Here we present Fermi velocity and formation energy for 7 crystals of space group R-3m, all calculated with LDA in ABINIT 10.8.3.

```
crystal  mean Fermi velocity (×10⁵ m/s)  formation energy (eV/atom)
CaGa2                             6.945                       -0.24
Zr2PC                             6.229                       -1.18
Zr2CO                             7.117                       -2.05
CaGe2                             4.527                       -0.56
Zr2CN                             8.263                       -1.61
CaSi2                             4.076                       -0.45
BeAl                             12.773                        0.27
```

- The formation energy is highest for BeAl (0.27 eV/atom) and lowest for Zr2CO (-2.05 eV/atom).
- Across these crystals, the Fermi velocity gives little guide to the formation energy.
- The 3 crystals that contain zirconium have a mean formation energy of -1.61 eV/atom, compared with -0.24 eV/atom for the rest.